The table lists the band gaps of 6 crystals that contain chlorine, calculated with PBE+D4 in CP2K 2026.2. Crystal structures were relaxed beforehand with PBEsol. The column of mean atomic mass is obtained directly from the composition.

```
crystal	structure	mean atomic mass (u)	band gap (eV)
LiAuAsCl	Pmmn	78.6	0.00
NaAuCl2	Amm2	72.7	0.00
LiAgAsCl	Pmmn	56.3	0.00
NaAgCl2	Amm2	50.4	1.66
K2GaInCl6	Fm-3m	47.5	0.87
NaCuCl2	Amm2	39.4	0.57
```

Values of band gap along a group: NaCuCl2 0.57 eV, NaAgCl2 1.66 eV, NaAuCl2 0.00 eV. The steps down the group do not all change the band gap in the same direction. The table shows a broad inverse relation between band gap and mean atomic mass: a larger band gap usually accompanies a lower mean atomic mass. A deviation: NaAgCl2 has band gap 1.66 eV and mean atomic mass 50.4 u, while NaCuCl2 has band gap 0.57 eV and mean atomic mass 39.4 u. Although the band gap of NaAgCl2 is larger, its mean atomic mass is higher.